The maximum gap near the Fermi level and maximum atomic spin moment of 13 point defects in crystals that contain magnesium were calculated with HSEsol in VASP and are gathered in the table that follows. The geometries are taken from an earlier relaxation carried out with r2SCAN.

```
crystal     crystal structure                                                    defect  max. gap near the Fermi level (eV)  max. spin moment of an atom (μB)
MgTe                 wurtzite                          H interstitial, cell of 37 atoms                                2.89                              0.09
RbMgBO3              P6_3/mmc                              Mg vacancy, cell of 35 atoms                                5.42                              0.13
CaMg3H8                  Immm  H vacancy (next to 1 Ca, 1 H and 2 Mg), cell of 23 atoms                                2.32                              0.14
Na2MgC2O6                 R-3                              Mg vacancy, cell of 43 atoms                                5.90                              0.14
MgZnSiO4                 Imma                              Zn vacancy, cell of 27 atoms                                3.47                              0.21
MgCdS2                   P3m1                              Mg vacancy, cell of 35 atoms                                2.41                              0.26
MgZnCd4Se6                 Cm                Cd vacancy (site 4 of 4), cell of 35 atoms                                1.44                              0.27
Mg3ZnO4                  P3m1                                Au-doped, cell of 32 atoms                                1.69                              0.34
MgCdTe2                  P3m1                                Bi-doped, cell of 36 atoms                                1.07                              0.36
Mg2ZnO3                 P-3m1                                                   4.17% N                                1.67                              0.49
MgRhF6                    R-3                                Sb-doped, cell of 32 atoms                                2.44                              0.50
Mg4CdO5                 I-4m2                                                     10% N                                1.75                              0.55
MgZn3O4                  P3m1                                                  16.7% Ag                                0.61                              0.57
```

- Sorting the table by maximum gap near the Fermi level shows the maximum atomic spin moment changing in the opposite direction in most cases, if not in all.
- Among the crystals that break the pattern are Sb-doped MgRhF6 and the Cd vacancy in MgZnCd4Se6, where a larger maximum gap near the Fermi level for Sb-doped MgRhF6 (2.44 eV against 1.44 eV) goes with a larger maximum atomic spin moment (0.50 μB against 0.27 μB).
- A similar exception holds for Mg4CdO5 with 10% N compared with Bi-doped MgCdTe2: with 1.75 eV against 1.07 eV, Mg4CdO5 with 10% N has the larger maximum gap near the Fermi level, but its maximum atomic spin moment is larger, at 0.55 μB as opposed to 0.36 μB for Bi-doped MgCdTe2.
- Of the crystals in the table, MgZn3O4 with 16.7% Ag has the largest maximum atomic spin moment, at 0.57 μB, and the H interstitial in MgTe has the smallest, at 0.09 μB.
- A near match in maximum gap near the Fermi level (2.41 eV for the Mg vacancy in MgCdS2, 2.44 eV for Sb-doped MgRhF6) does not carry over to the maximum atomic spin moment, which is 0.26 μB for the Mg vacancy in MgCdS2 and 0.50 μB for Sb-doped MgRhF6.